The following values of elastic constant C44, density, bulk modulus and volume per atom were computed for 10 crystals with the Heusler structure. All calculations were performed with PBEsol in Quantum ESPRESSO 7.5.

```
crystal  C44 (GPa)  density (g/cm³)  bulk modulus (GPa)  volume per atom (Å³)
NbV2W           26           10.732                 225                14.646
YPd2Pb          37           10.853                 112                19.467
Cd2AgAu         58           12.153                 111                18.093
ScGaCu2         69            7.119                 124                14.098
ZrAlCu2         70            6.941                 144                14.671
ZrInNi2         78            8.898                 157                15.090
MgNi2Sn         89            7.656                 130                14.120
LiAl2Pd        103            5.031                 114                13.807
V2ReW          108           14.168                 287                13.828
AlGaRu2        136            9.360                 226                13.254
```

The elastic constant C44 ranges from 26 GPa for NbV2W to 136 GPa for AlGaRu2. The volume per atom and the elastic constant C44 are seen to move in opposite directions in most cases, so that crystals with a larger volume per atom tend to show a lower elastic constant C44. An exception to this is found in Cd2AgAu and NbV2W. The volume per atom of Cd2AgAu is larger (18.093 Å³ against 14.646 Å³), yet its elastic constant C44 is higher, at 58 GPa compared with 26 GPa. Averaged over the 3 crystals that contain aluminium, the elastic constant C44 comes to 103 GPa, against 66 GPa for the crystals that do not.